For 10 films with (10-10) faces, the work function and density of states near the Fermi level were calculated with r2SCAN in VASP and collected in the table below. The crystal structures had been relaxed with PBEsol before these calculations.

```
crystal            crystal structure                     film  work function (eV)  DOS within 0.2 eV of the Fermi level (states/eV per atom)
BaMg2(10-10)                       –  11 Å, Mg at the surface                2.37                                                        0.9
Ba4Mg7In(10-10)                    –  11 Å, In at the surface                2.41                                                        0.9
ZrHf2CN2(10-10)                P-3m1                    8.4 Å                3.87                                                        0.3
TiNbC2(10-10)                   R-3m                    5.4 Å                4.03                                                        0.6
Ba2TiMnSe6(10-10)              P-3m1                   18.0 Å                4.15                                                        0.3
Al2Ru(10-10)               CdI2 type                    4.9 Å                4.47                                                        0.6
Re(10-10)                        hcp                   11.9 Å                4.69                                                        0.8
Ru(10-10)                        hcp                   14.0 Å                4.78                                                        1.2
ScAuGe(10-10)                 P6_3mc                   14.9 Å                4.89                                                        0.4
Pd(10-10)                        hcp                    4.7 Å                5.23                                                        1.7
```

At the two ends of the range of work function stood Pd(10-10) with 5.23 eV and BaMg2(10-10) with 2.37 eV. No clear connection between the density of states near the Fermi level and the work function appeared in these data. Of the crystals in the table, 3 contain barium. Their mean work function was 2.98 eV, against 4.57 eV for the others.